In what follows, 9 point defects in crystals that contain sodium are compared by their distance to the site's neighbours and change in volume per atom, all calculated with PBEsol in VASP.

| crystal | crystal structure | defect | mean distance to neighbours (Å) | change in volume (%) |
|---|---|---|---|---|
| Na3Sb | P6_3/mmc | Pb-doped, cell of 24 atoms | 3.3673 | 0.80 |
| NaZn4As3 | R-3m | 6.25% Li | 2.6034 | -0.61 |
| NaScI2N2 | P4/mbm | 12.5% S | 2.5818 | -3.97 |
| NaCrSe2 | R-3m | 25% Pt | 2.5561 | 1.16 |
| Na2SiO3 | Cmc2_1 | 8.33% Zn | 2.3755 | 0.22 |
| NaRhO2 | R-3m | 25% Ca | 2.3601 | 1.62 |
| BaNaSrClO6 | F-43m | Ca-doped, cell of 40 atoms | 2.2303 | 1.76 |
| NaLiTaNbO6 | R3 | Mn-doped, cell of 40 atoms | 2.2245 | 0.35 |
| NaBiO3 | R-3 | Mg-doped, cell of 30 atoms | 2.1771 | -2.49 |

With 3.3673 Å, Pb-doped Na3Sb has the largest distance to the site's neighbours in the table, and Mg-doped NaBiO3 has the smallest, at 2.1771 Å. No clear connection between the change in volume per atom and the distance to the site's neighbours appears in these data. Splitting the table, the 5 crystals that contain oxygen average 2.2735 Å in distance to the site's neighbours, and the rest 2.7771 Å.